Calculated density of states near the Fermi level and maximum shift of a host atom of carbon interstitials

For 11 carbon interstitials, we calculated the density of states near the Fermi level and maximum shift of a host atom with PBE, using VASP 6.6.1, and the results are collected in the table below.

| crystal | crystal structure | defect | DOS within 0.4 eV of the Fermi level (states/eV per atom) | max. shift of a host atom (Å) |
|---|---|---|---|---|
| Fe | bcc | C interstitial, cell of 33 atoms | 0.88 | 0.345 |
| MnNi3 | Cu3Au type | C interstitial, cell of 33 atoms | 0.88 | 0.077 |
| W | bcc | C interstitial, cell of 33 atoms | 0.51 | 0.354 |
| IrO2 | rutile | C interstitial, cell of 25 atoms | 0.49 | 1.185 |
| TaW3N4 | Amm2 | C interstitial, cell of 25 atoms | 0.38 | 0.695 |
| Zr3HfN4 | I4/mmm | C interstitial, cell of 33 atoms | 0.30 | 1.406 |
| Hf4SiCN2 | C2/m | C interstitial, cell of 25 atoms | 0.30 | 0.246 |
| Al3Cu2 | P-3m1 | C interstitial, cell of 31 atoms | 0.29 | 0.390 |
| HfTa4C5 | Immm | C interstitial, cell of 31 atoms | 0.28 | 0.323 |
| TaSi3C4 | P3m1 | C interstitial, cell of 33 atoms | 0.19 | 0.361 |
| Be5Pd | Imm2 | C interstitial, −0.5% biaxial strain in the (110) plane, cell of 37 atoms | 0.14 | 0.527 |

Sorting the crystals by density of states near the Fermi level brings no visible order to their maximum shift of a host atom.